## Calculated densities of states near the Fermi level of crystals that contain platinum

The following densities of states near the Fermi level of 8 crystals that contain platinum come from calculations I ran in VASP with RPBE. All structures used here had first been relaxed with PBEsol. Note on the table: the mean atomic mass is taken from the formula and is not a calculated quantity.

```json
[
  {"crystal": "Pt7Ir", "structure": "Cmmm", "DOS within 0.2 eV of the Fermi level (states/eV per atom)": 1.66, "mean atomic mass (u)": 194.72},
  {"crystal": "Ca3CdPt3Pb", "structure": "R-3m", "DOS within 0.2 eV of the Fermi level (states/eV per atom)": 0.43, "mean atomic mass (u)": 128.14},
  {"crystal": "Pt2SiGe", "structure": "Pmc2_1", "DOS within 0.2 eV of the Fermi level (states/eV per atom)": 0.23, "mean atomic mass (u)": 122.72},
  {"crystal": "NiPtGe", "structure": "Pmmn", "DOS within 0.2 eV of the Fermi level (states/eV per atom)": 0.50, "mean atomic mass (u)": 108.80},
  {"crystal": "NiPtSiGe", "structure": "Pm", "DOS within 0.2 eV of the Fermi level (states/eV per atom)": 0.27, "mean atomic mass (u)": 88.62},
  {"crystal": "HfPtS4", "structure": "P-4m2", "DOS within 0.2 eV of the Fermi level (states/eV per atom)": 0.51, "mean atomic mass (u)": 83.64},
  {"crystal": "Co3PtSi4", "structure": "R3", "DOS within 0.2 eV of the Fermi level (states/eV per atom)": 0.43, "mean atomic mass (u)": 60.53},
  {"crystal": "TiPtSi4", "structure": "Amm2", "DOS within 0.2 eV of the Fermi level (states/eV per atom)": 0.51, "mean atomic mass (u)": 59.21}
]
```

Pt7Ir has the highest density of states near the Fermi level in the table, at 1.66 states/eV per atom, and Pt2SiGe the lowest, at 0.23 states/eV per atom. Sorting by mean atomic mass does not bring the density of states near the Fermi level into any clear order. I find a mean density of states near the Fermi level of 0.36 states/eV per atom for the 4 crystals that contain silicon and of 0.78 states/eV per atom for the remainder.